Computed density, formation energy and mean nearest-neighbour distance for crystals of space group P3m1

I calculated the density, formation energy and mean nearest-neighbour distance of 16 crystals of space group P3m1 with optB88-vdW, using VASP 6.6.1, and collect the results in the table below. The mean atomic mass follows from the formula and does not depend on the calculations.

| crystal | density (g/cm³) | mean atomic mass (u) | formation energy (eV/atom) | mean nearest-neighbour distance (Å) |
|---|---|---|---|---|
| GeBi3SbS7 | 5.75 | 87.15 | -0.465 | 2.7604 |
| AuPd2SnSb | 10.56 | 130.06 | -0.271 | 2.7490 |
| NbBiCl | 7.84 | 112.45 | -0.531 | 2.7224 |
| InCuPd2 | 9.92 | 97.80 | -0.006 | 2.6936 |
| CuAgIrRu | 13.18 | 116.18 | 0.172 | 2.6641 |
| Al2CuAg | 5.99 | 56.34 | -0.016 | 2.6561 |
| Al2CuAu | 8.24 | 78.62 | -0.093 | 2.6108 |
| Al2CuPt | 8.66 | 78.15 | -0.279 | 2.5441 |
| HfTa2NbCo6Ge2 | 11.75 | 94.35 | -0.362 | 2.5060 |
| HfTa2NbGa2Co6 | 11.64 | 93.86 | -0.318 | 2.5044 |
| HfTa2NbAl2Co6 | 10.73 | 86.74 | -0.380 | 2.4948 |
| ZrHfSO | 8.90 | 79.44 | -2.079 | 2.4413 |
| PbC5 | 7.53 | 44.54 | 1.314 | 1.6989 |
| SnC5 | 5.59 | 29.79 | 1.123 | 1.6750 |
| GeC5 | 4.65 | 22.11 | 0.794 | 1.6006 |
| SiC5 | 3.33 | 14.69 | 0.381 | 1.5940 |

The mean atomic mass and the mean nearest-neighbour distance broadly go together in this table. A higher mean atomic mass usually comes with a larger mean nearest-neighbour distance. An exception is CuAgIrRu: its mean atomic mass of 116.18 u is higher than that of GeBi3SbS7 (87.15 u), but its mean nearest-neighbour distance is smaller, 2.6641 Å compared with 2.7604 Å. The comparison of HfTa2NbGa2Co6 with Al2CuAg runs against the tendency too: the mean atomic mass is higher for HfTa2NbGa2Co6 (93.86 u) than for Al2CuAg (56.34 u), but the mean nearest-neighbour distance of HfTa2NbGa2Co6 (2.5044 Å) is smaller than the 2.6561 Å I calculate for Al2CuAg. The mean nearest-neighbour distance ranges from 1.5940 Å for SiC5 to 2.7604 Å for GeBi3SbS7.